Calculations with PET-OMat-S in UPET were carried out for 9 crystals that contain tellurium. The table gives the resulting bulk modulus, Poisson's ratio and longitudinal speed of sound. The mean atomic mass listed in the table is not a calculated result. It follows directly from the chemical formula.

| crystal | mean atomic mass (u) | bulk modulus (GPa) | Poisson's ratio | longitudinal speed of sound (km/s) |
|---|---|---|---|---|
| Sn2Pb2Te3Se (I4/mmm) | 139 | 40.5 | 0.292 | 3.088 |
| AlGa2In5Te8 (C2) | 110 | 18.8 | 0.233 | 2.482 |
| TlAgTeS (P1) | 118 | 37.2 | 0.346 | 2.930 |
| Sn7TeSe6 (C2/m) | 102 | 43.2 | 0.287 | 3.466 |
| Cd5TeSe2S2 (I-4m2) | 91 | 45.2 | 0.344 | 3.591 |
| Fe2TeSe3 (Pm) | 79 | 128.5 | 0.240 | 5.641 |
| Hg3TeSe2 (P3m1) | 148 | 37.4 | 0.338 | 2.724 |
| Ru4Te5Se3 (R3) | 107 | 120.8 | 0.245 | 5.081 |
| Ge4TeSe2S5 (Cm) | 61 | 44.5 | 0.400 | 3.527 |

A higher longitudinal speed of sound generally goes together with a higher bulk modulus in this table. Comparing TlAgTeS with Hg3TeSe2 gives a counterexample. The longitudinal speed of sound is higher for TlAgTeS (2.930 km/s against 2.724 km/s), while the bulk modulus is lower (37.2 GPa against 37.4 GPa).